Effective electron mass and minimum direct gap in crystals of three elements

I calculated the effective electron mass and minimum direct gap of 14 crystals of three elements with PBE in SIESTA, and the table below lists the results. Before these calculations I relaxed the structures with LDA. Mean atomic masses follow from the formulas and are given here only for comparison.

\begin{tabular}{lrrrr}
\hline
crystal & structure & electron mass (mₑ) & mean atomic mass (u) & minimum direct gap (eV) \\
\hline
WAs2O7 & P2\_1/c & 1.09 & 44.6 & 2.763 \\
PbSnS2 & R3m & 0.40 & 97.5 & 1.558 \\
Si5PbN8 & Pm & 0.62 & 32.8 & 1.979 \\
Mg3Zn2O5 & C2/m & 0.30 & 28.4 & 3.245 \\
Lu2Si3O9 & P6\_3/mcm & 0.51 & 41.3 & 4.803 \\
MgZnO2 & P3m1 & 0.27 & 30.4 & 1.821 \\
Mg7ZnO8 & Cmmm & 0.34 & 22.7 & 4.406 \\
Si4SnC5 & R3m & 0.30 & 29.1 & 2.068 \\
In2Si3O9 & P6\_3/mcm & 0.38 & 32.7 & 2.355 \\
Mg2TiO4 & P4\_122 & 4.18 & 22.9 & 3.610 \\
ZrSi5N8 & Pm & 1.16 & 24.6 & 2.768 \\
ZnPbS2 & R3m & 0.46 & 84.2 & 1.546 \\
MgPbS2 & R3m & 0.53 & 73.9 & 1.716 \\
W2Pb3O9 & R-3c & 1.68 & 80.9 & 2.956 \\
\hline
\end{tabular}

In this set the minimum direct gap does not follow the effective electron mass in any clear way. The largest effective electron mass here belongs to Mg2TiO4, at 4.18 mₑ. At the other end is MgZnO2, with 0.27 mₑ.